## Calculated band gaps for crystals that contain selenium

Calculations with PBEsol in Elk gave the band gaps of the 9 crystals that contain selenium listed here. Unlike the other columns, the mean atomic mass was derived from the formula rather than calculated.

| crystal | structure | band gap (eV) | mean atomic mass (u) |
|---|---|---|---|
| ZnBe3Se4 | P-43m | 2.561 | 51.04 |
| SrCa3Se4 | Pm-3m | 1.921 | 65.47 |
| GaTlSe2 | I4/mcm | 0.241 | 108.01 |
| LiIn2AgSe4 | I-4 | 0.761 | 82.54 |
| ZnHgSe2 | R3m | 0.000 | 105.98 |
| KLiSe | P4/nmm | 2.580 | 41.67 |
| Cd3Te2Se | I-4m2 | 0.476 | 111.90 |
| GeSe | rock salt | 0.000 | 75.80 |
| HgPbSeS | P4/mmm | 0.000 | 129.71 |

The table showed a tendency for crystals of higher mean atomic mass to have a smaller band gap. An exception was Cd3Te2Se: its mean atomic mass of 111.90 u was higher than the 75.80 u of GeSe, yet its band gap, 0.476 eV, was larger than that of GeSe, 0.000 eV.